## Defect formation energy, outward shift of the neighbours and maximum shift of a host atom of point defects in crystals that contain aluminium

The table lists 15 point defects in crystals that contain aluminium. For each, it gives the defect formation energy, outward shift of the neighbours and maximum shift of a host atom. All values were calculated with MACE-MPA-0+D3(BJ) in MACE.

| crystal | crystal structure | defect | defect formation energy (eV) | mean outward shift of neighbours (Å) | max. shift of a host atom (Å) |
|---|---|---|---|---|---|
| AlInO3 | P6_3/mmc | Al vacancy, cell of 29 atoms | 11.7 | 0.22 | 0.284 |
| Na7Al3O8 | P-1 | Al vacancy (site 3 of 3), cell of 35 atoms | 11.0 | 0.23 | 0.695 |
| Al3Ga2InN6 | Pm | N-on-Al antisite (site 3 of 3), cell of 24 atoms | 9.0 | 0.08 | 0.289 |
| Al2O3 | C2/m | O vacancy (site 3 of 3), cell of 29 atoms | 8.1 | −0.03 | 0.294 |
| BaLaAlO4 | I4mm | Ba vacancy, cell of 34 atoms | 7.1 | 0.07 | 0.124 |
| AlBN2 | Cm | B vacancy (site 2 of 3), cell of 35 atoms | 5.2 | 0.18 | 0.272 |
| LaYAl2O6 | Imm2 | Al-on-Y antisite, cell of 40 atoms | 4.1 | −0.30 | 0.553 |
| Al2Ga3InN6 | P3m1 | N vacancy (site 4 of 6), cell of 35 atoms | 3.9 | −0.08 | 0.110 |
| Al2SeS | P-6m2 | Al-on-S antisite, cell of 72 atoms | 3.8 | 0.37 | 0.392 |
| Al3GaO6 | R3 | Ga-on-Al antisite (site 2 of 3), cell of 40 atoms | 3.1 | 0.06 | 0.071 |
| AlAs | zinc blende | As-on-Al antisite, cell of 32 atoms | 2.6 | 0.06 | 0.056 |
| Al4Se3S | P3m1 | Al vacancy (site 1 of 4), cell of 31 atoms | 2.4 | −0.67 | 1.253 |
| ScAlN2 | P4/mmm | N vacancy (next to 4 Al and 2 Sc), cell of 31 atoms | 2.2 | 0.12 | 0.210 |
| AlIn6As5P2 | Cm | As vacancy (site 4 of 5), cell of 27 atoms | 1.8 | −0.51 | 0.650 |
| TaAlO4 | Pbcn | Ta-on-Al antisite, cell of 48 atoms | 0.5 | 0.07 | 0.131 |

Among these crystals, the Al vacancy in Al4Se3S has the largest maximum shift of a host atom. The As-on-Al antisite in AlAs has the smallest one. Compare the maximum shift of a host atom with the defect formation energy. No clear pattern appears.

Each defect is neutral. The energies assume that atoms go to or come from the pure elements.